This table lists the density of states near the Fermi level and volume per atom of 17 crystals of three elements, which I calculated with PBE in VASP. The mean atomic mass follows from the chemical formula alone, so it is not a computed result.

| crystal | DOS within 0.2 eV of the Fermi level (states/eV per atom) | mean atomic mass (u) | volume per atom (Å³) |
|---|---|---|---|
| ZnGaFe6 (P2/m) | 0.7 | 58.77 | 12.184 |
| KZn2Ga2 (P4/nmm) | 0.5 | 61.86 | 22.178 |
| Co3AgW2 (R-3m) | 1.6 | 108.72 | 13.413 |
| Fe2Co3Pd (P3m1) | 1.0 | 65.82 | 12.142 |
| MnAlRu6 (P4/mmm) | 1.2 | 86.04 | 13.663 |
| LaCo2P2 (I4/mmm) | 0.7 | 63.74 | 15.993 |
| Co4GeP (P-6m2) | 0.9 | 56.56 | 10.968 |
| Ta2SeC (P-6m2) | 0.2 | 113.22 | 14.461 |
| SrHg2Si2 (Imm2) | 0.3 | 108.99 | 23.915 |
| Zn3CuO4 (Cm) | 0.4 | 40.46 | 12.302 |
| PdIrSi2 (P4/mmm) | 0.7 | 88.70 | 13.919 |
| CuPt2Mo2 (I4mm) | 0.6 | 129.12 | 14.791 |
| LaHgTe2 (R-3m) | 0.7 | 148.68 | 35.762 |
| Nb2CrN3 (Immm) | 0.5 | 46.64 | 10.219 |
| Ni3CuSn2 (Immm) | 0.6 | 79.51 | 14.890 |
| CoNi2Cu2 (R3m) | 1.0 | 60.68 | 11.283 |
| Al2Cu3Ir3 (R-3m) | 0.7 | 102.66 | 13.898 |

The volume per atom is largest for LaHgTe2, at 35.762 Å³, and smallest for Nb2CrN3, at 10.219 Å³. As a rule, the mean atomic mass is higher where the volume per atom is larger, though not in every case. This does not hold for KZn2Ga2 and Co3AgW2: KZn2Ga2 has the larger volume per atom of the two, 22.178 Å³ against 13.413 Å³, and still the lower mean atomic mass, 61.86 u against 108.72 u. CuPt2Mo2 and Ni3CuSn2 have nearly the same volume per atom (14.791 Å³ and 14.890 Å³), but clearly different mean atomic mass: 129.12 u against 79.51 u.